**Defect formation energy and outward shift of the neighbours of point defects in crystals that contain germanium from calculation**

For 10 point defects in crystals that contain germanium, the defect formation energy and outward shift of the neighbours were calculated with PET-OMAD-S using UPET 0.3.1 and are given below.

```
crystal     crystal structure                                                             defect  defect formation energy (eV)  mean outward shift of neighbours (Å)
Si3Ge4Pb                P-4m2        Si-on-Ge antisite (next to 2 Pb and 2 Si), cell of 32 atoms                         0.154                                 −0.04
Ti4Si3Ge                 Cmmm  Ge-on-Si antisite (next to 2 Ge, 2 Si and 8 Ti), cell of 32 atoms                         0.158                                  0.02
TaSi3Ge2C2                 Pm                          C vacancy (3-fold site), cell of 31 atoms                         1.635                                 −0.07
W3Si4Ge2                 Fmm2                                       Ge vacancy, cell of 26 atoms                         1.722                                 −0.02
Si4Ge3C                 P-43m                                       Ge vacancy, cell of 31 atoms                         1.811                                 −0.46
SrCu2Ge2               I4/mmm                                       Ge vacancy, cell of 24 atoms                         1.996                                  0.29
Ge9Sn                     R3m                         Ge vacancy (site 6 of 9), cell of 29 atoms                         2.325                                 −0.41
Ru4Si3Ge                   R3                                       Si vacancy, cell of 31 atoms                         3.218                                 −0.04
Cs2HgGeCl6               Amm2                                       Cs vacancy, cell of 29 atoms                         4.014                                  0.10
Ge3C                     P3m1                   C-on-Ge antisite (next to 3 C), cell of 36 atoms                         4.851                                 −0.49
```

For these crystals, the defect formation energy and the outward shift of the neighbours appear unrelated.

Only neutral defects are considered, and their energies assume exchange of atoms with the pure elements.